We report the volume per atom and density of 6 crystals that contain fluorine. The values were obtained from PBE calculations in the unnamed plane-wave code.

\begin{tabular}{lrrr}
\hline
crystal & structure & volume per atom (Å³) & density (g/cm³) \\
\hline
BaAg2F6 & P1 & 18.43 & 4.68 \\
La2SiF2 & P4/mmm & 34.21 & 3.34 \\
Bi3F2 & P-3m1 & 24.52 & 9.01 \\
BaZnPF & P4/nmm & 20.71 & 5.06 \\
TaF & CsCl type & 14.05 & 11.82 \\
WCl4F2 & P1 & 32.98 & 2.62 \\
\hline
\end{tabular}

On the whole, the density and the volume per atom move in opposite directions, with a higher density mostly matching a smaller volume per atom. A departure from this pattern appears for Bi3F2 and BaAg2F6. The density is higher for Bi3F2 (9.01 g/cm³) than for BaAg2F6 (4.68 g/cm³), yet the volume per atom is larger for Bi3F2 (24.52 Å³) than for BaAg2F6 (18.43 Å³). The higher density of Bi3F2 relative to BaAg2F6 arises despite its larger volume per atom. It follows from the heavier atoms of Bi3F2. Their mean mass is 133.0 u, compared with 51.9 u for BaAg2F6. As density equals mean atomic mass over volume per atom, this explains the result. Across the table, the volume per atom spans from 14.05 Å³ for TaF up to 34.21 Å³ for La2SiF2. Volumes obtained with PBE are usually slightly larger than measured volumes. As a result, the densities are slightly too low.